Calculated formation energy and net spin moment per atom of crystals that contain manganese

This entry gives the calculated formation energy and net spin moment per atom for 17 crystals that contain manganese, obtained with PBE in VASP. The formula gives the mean atomic mass directly. It is not an outcome of the calculations.

| crystal | structure | mean atomic mass (u) | formation energy (eV/atom) | net moment per atom (μB) |
|---|---|---|---|---|
| YMn6Co6 | C2/m | 59 | -0.046 | 0.00 |
| Mn2BiPO6 | R3m | 45 | -1.472 | 0.80 |
| Sc3Mn2Cu4Si6 | Immm | 44 | -0.411 | 0.00 |
| CaMn2Ni | C2/m | 52 | 0.143 | 0.00 |
| MnCoNi6 | Pmm2 | 58 | -0.038 | 1.09 |
| Mn5In4Ni10Sb | R-3m | 72 | -0.092 | 1.05 |
| MnFe3Ni2B6 | Amm2 | 34 | -0.355 | 0.52 |
| Lu2MnAl | Pbcm | 108 | -0.140 | 0.00 |
| Mg6Mn16SiGe6 | Fm-3m | 51 | -0.071 | 1.39 |
| Nb4Mn4As7 | Fmm2 | 74 | -0.285 | 0.19 |
| Mn5SiGe2 | Pbam | 56 | -0.130 | 1.24 |
| Mn6As3P | Cmc2_1 | 59 | -0.222 | 1.43 |
| Mn3FeP8 | P2/m | 39 | -0.475 | 0.25 |
| Y3Mn6Pb5 | Immm | 117 | 0.050 | 1.11 |
| MnCoF4 | Cmm2 | 32 | -2.054 | 0.00 |
| LuMn2Fe2Ge2 | P2_12_12 | 77 | -0.304 | 0.00 |
| Ti3Mn7Cr2 | P-3m1 | 53 | -0.018 | 0.12 |

The net spin moment per atom and the formation energy show no clear relation in this table. The calculations leave open whether all of these crystals can be made, and some of them exist only on paper.